We ran SevenNet-l3i5+D3(BJ) calculations in SevenNet 0.13.0 on 8 crystals of space group P6_3/mmc, and what you see in the table are the resulting formation energy and mean nearest-neighbour distance. You get the mean atomic mass straight from the formula, so it isn't a calculated result.

```
crystal    mean atomic mass (u)  formation energy (eV/atom)  mean nearest-neighbour distance (Å)
SiO2                         20                      -2.779                               1.6112
AlInO3                       38                      -2.352                               1.9476
ScInO3                       42                      -2.556                               2.0956
MoSe2                        85                      -0.693                               2.5309
Rb3Cr2Cl9                    49                      -1.686                               2.5662
Rb3Mo2Cl9                    55                      -1.529                               2.6483
Na2MgPb                      69                      -0.131                               3.0898
Rb2S                         68                      -1.078                               3.3398
```

So formation energy and mean nearest-neighbour distance tend to rise together, and a higher formation energy generally means a larger mean nearest-neighbour distance. Not every crystal fits, though. MoSe2 has a formation energy of -0.693 eV/atom against -1.529 eV/atom for Rb3Mo2Cl9, but its mean nearest-neighbour distance, at 2.5309 Å, is smaller than the 2.6483 Å of Rb3Mo2Cl9. The mean nearest-neighbour distance spans from 1.6112 Å for SiO2 up to 3.3398 Å for Rb2S.